Computed transverse speed of sound, electronic permittivity and effective electron mass for a set of crystals of space group Pm-3m

The table contains 9 crystals of space group Pm-3m. For each crystal it shows the transverse speed of sound, electronic permittivity and effective electron mass, calculated with PBEsol in Quantum ESPRESSO.

| crystal | transverse speed of sound (km/s) | electronic relative permittivity | electron mass (mₑ) |
|---|---|---|---|
| BaPb3F8 | 1.85 | 3.1 | 1.016 |
| SnPb3F8 | 1.80 | 3.5 | 0.676 |
| CsLi3F4 | 2.42 | 2.2 | 0.619 |
| K4ClF3 | 2.51 | 2.1 | 0.524 |
| K4BrF3 | 2.28 | 2.1 | 0.504 |
| K4IF3 | 2.05 | 2.2 | 0.500 |
| CsRb3F4 | 1.78 | 2.2 | 0.452 |
| Cs3KCl4 | 1.51 | 2.5 | 0.427 |
| Sr4TeS3 | 2.71 | 5.2 | 0.372 |

Of all crystals in the table, Sr4TeS3 has the highest transverse speed of sound and Cs3KCl4 the lowest. There is no clear trend linking the transverse speed of sound to the electronic permittivity in this set of crystals. The transverse speed of sound of SnPb3F8 is 1.80 km/s and that of CsRb3F4 is 1.78 km/s, almost the same. Their electronic permittivities, 3.5 and 2.2, differ clearly.